Below are the volume per atom and band gap of 16 crystals of two elements. Each value was computed with PBE+D3(BJ) in VASP.

```
crystal,structure,volume per atom (Å³),band gap (eV)
SiO2,rutile,8,5.3
C3O,P4/mmm,8,0.0
MgB2,P6/mmm,9,0.0
H3C2,C2/m,9,4.7
MgO,P6_3/mmc,11,3.4
NiSi2,fluorite,13,0.0
TiS,WC type,14,0.0
Mg2C,CdI2 type,16,0.0
MoS2,P1,17,0.8
WSe2,R-3m,20,0.0
KS8,Pmmm,26,0.0
SnSe,I4/mmm,27,0.7
SiSe2,Ibam,27,1.5
InSe,R-3m,29,0.3
AgI,wurtzite,34,1.4
RbSi2,P4/mmm,37,0.0
```

Here the band gap and the volume per atom do not vary together in any recognizable way. Averaged over the 3 crystals that contain oxygen, the volume per atom is 9 Å³, compared with 21 Å³ for the rest.

As is usual for PBE+D3(BJ), the calculated band gaps tend to lie below measured values.